What follows is a table of elastic constant C12, Young's modulus and elastic constant C11 for 16 crystals of three elements, computed with UPET at the PET-OMat-S level.

| crystal | structure | C12 (GPa) | Young's modulus (GPa) | C11 (GPa) |
|---|---|---|---|---|
| La2CuAg | P4/mmm | 38.9 | 49.7 | 75.9 |
| Ga2HgS4 | I-4 | 25.3 | 54.4 | 54.1 |
| MgMnF6 | Fm-3m | 23.8 | 102.3 | 183.4 |
| Mn2CoSi | F-43m | 159.4 | 291.9 | 314.6 |
| In5Bi2Sb3 | R3m | 25.2 | 35.5 | 55.7 |
| Hf4GaN3 | P6_3/mmc | 117.5 | 293.4 | 344.7 |
| TiTaMo | P3m1 | 155.7 | 135.5 | 231.8 |
| Zn4TeS3 | P3m1 | 40.0 | 73.1 | 95.2 |
| CoCuRu2 | P-6m2 | 147.3 | 283.0 | 391.1 |
| TaW5Mo2 | I4/mmm | 178.4 | 306.3 | 458.2 |
| Al3CoRh4 | P3m1 | 99.8 | 227.1 | 287.8 |
| YScPb | I4/mmm | 43.1 | 83.3 | 83.4 |
| Rh2WMo | P4/mmm | 95.3 | 360.2 | 538.7 |
| RuWO4 | P-42_1m | 225.3 | 266.8 | 325.0 |
| NbNi4Sn | F-43m | 156.6 | 130.1 | 219.5 |
| Hf2MoC3 | P6_3mc | 175.5 | 112.8 | 238.3 |

Looking at the Young's modulus and the elastic constant C11 side by side, the two tend to increase together: a higher Young's modulus mostly comes with a higher elastic constant C11. Set against La2CuAg, Ga2HgS4 breaks the pattern: with 54.4 GPa its Young's modulus is higher than the 49.7 GPa of La2CuAg, but with 54.1 GPa its elastic constant C11 is lower than the 75.9 GPa of La2CuAg. The elastic constant C11 ranges from 54.1 GPa for Ga2HgS4 up to 538.7 GPa for Rh2WMo.